The following values of minimum direct gaps were obtained from r2SCAN+D4 calculations in VASP for 6 crystals of space group Imm2. All calculations use crystal structures that had previously been relaxed with PBEsol. The mean atomic mass is not a result of the calculations, but follows directly from the formula.

| crystal | minimum direct gap (eV) | mean atomic mass (u) |
|---|---|---|
| AlB2N3 | 3.844 | 15.10 |
| AlIn2SbAs2 | 0.445 | 88.04 |
| Zn3Hg2SeS4 | 0.957 | 80.45 |
| Al2GaAs3 | 1.937 | 58.08 |
| AlGa2N3 | 2.955 | 34.74 |
| AlIn2N3 | 0.960 | 49.77 |

Of all crystals listed, AlB2N3 has the largest minimum direct gap (3.844 eV), while AlIn2SbAs2 has the smallest (0.445 eV). Crystals with a larger minimum direct gap tend to have a lower mean atomic mass. The tendency does not hold for every pair. For Al2GaAs3, the minimum direct gap is larger than for AlIn2N3 (1.937 eV and 0.960 eV), but the mean atomic mass is higher (58.08 u and 49.77 u).